Calculated net spin moments per atom of crystals that contain lead

The table below lists the net spin moments per atom of 8 crystals that contain lead, calculated with WC in FLEUR. The geometries come from an earlier relaxation with PBE. Values of the mean atomic mass come from the chemical formula alone and are not outputs of the calculations.

\begin{tabular}{lrr}
\hline
crystal & mean atomic mass (u) & net moment per atom (μB) \\
\hline
FePb (P2\_13) & 131.52 & 1.22 \\
CrPb (NiAs type) & 129.60 & 1.72 \\
CoCuRePb (F-43m) & 128.97 & 0.63 \\
FeCoCuPb (F-43m) & 96.38 & 1.01 \\
MnCoCuPb (F-43m) & 96.15 & 1.11 \\
TaFePb2O6 (Fm-3m) & 74.72 & 0.50 \\
V6GaPb (Pm-3) & 72.82 & 0.00 \\
CoPb2TeO6 (Fm-3m) & 69.69 & 0.30 \\
\hline
\end{tabular}

Among these crystals, CrPb shows the largest net spin moment per atom (1.72 μB), while V6GaPb shows the smallest (0.00 μB). There is a general tendency for the net spin moment per atom to be larger when the mean atomic mass is higher. The tendency does not hold for CoCuRePb and MnCoCuPb: CoCuRePb has the higher mean atomic mass of the two, 128.97 u against 96.15 u, but its net spin moment per atom, 0.63 μB, is smaller than that of MnCoCuPb, 1.11 μB. In terms of mean atomic mass, CrPb (129.60 u) and CoCuRePb (128.97 u) are almost indistinguishable. Their net spin moment per atom, however, is 1.72 μB and 0.63 μB respectively.